# Calculated density and volume per atom for crystals of space group Cmmm that contain copper

We calculate the density and volume per atom of 18 crystals of space group Cmmm that contain copper with PET-OMat-S in UPET and collect the values in the table below. The formula alone fixes the mean atomic mass, so it is not a calculated result.

| crystal | density (g/cm³) | volume per atom (Å³) | mean atomic mass (u) |
|---|---|---|---|
| NiCu | 9.023 | 11.25 | 61 |
| CoNiCu2 | 8.994 | 11.30 | 61 |
| CoCu | 8.882 | 11.45 | 61 |
| NiCu3 | 9.025 | 11.47 | 62 |
| NiCuF4 | 4.746 | 11.56 | 33 |
| CdCo6Cu2Si3 | 8.093 | 11.58 | 56 |
| Ta2CuO6 | 8.123 | 11.84 | 58 |
| MnCu3 | 8.207 | 12.42 | 61 |
| Cu3Ru | 9.720 | 12.46 | 73 |
| Al8Ni5Cu2Ir | 6.848 | 12.56 | 52 |
| Cu3Ir | 12.279 | 12.94 | 96 |
| Al3Cu2Ir | 8.245 | 13.43 | 67 |
| Al6Ni2CuPt3 | 9.381 | 13.69 | 77 |
| Al6CuPt3Rh2 | 9.971 | 14.11 | 85 |
| Ti2Al6CuPt3 | 8.412 | 14.91 | 76 |
| LaNi2Cu3 | 8.223 | 15.04 | 74 |
| CuAg2Rh | 10.317 | 15.38 | 96 |
| Ta2Al4CuPt | 9.585 | 15.77 | 91 |

Crystals with a higher density mostly have a higher mean atomic mass as well. NiCu breaks the pattern relative to LaNi2Cu3. Its density is higher (9.023 g/cm³ against 8.223 g/cm³), and still its mean atomic mass is lower (61 u against 74 u). Although the atoms of LaNi2Cu3 are heavier, LaNi2Cu3 is the less dense crystal because they take up more room: 15.04 Å³ per atom against 11.25 Å³ for NiCu. Density is mean atomic mass divided by volume per atom, so the larger volume outweighs the extra mass. NiCu3 and Ti2Al6CuPt3 also break the tendency: NiCu3 has the higher density (9.025 g/cm³ against 8.412 g/cm³), yet its mean atomic mass is lower than that of Ti2Al6CuPt3 (62 u against 76 u). The volume per atom explains the result. For Ti2Al6CuPt3 it is 14.91 Å³, for NiCu3 only 11.47 Å³. This difference more than makes up for the heavier atoms of Ti2Al6CuPt3, so Ti2Al6CuPt3 has the lower density. NiCuF4 shows the lowest density, 4.746 g/cm³, and Cu3Ir the highest, 12.279 g/cm³.

We cannot tell from such calculations whether each of these crystals can be made, and some exist only on paper.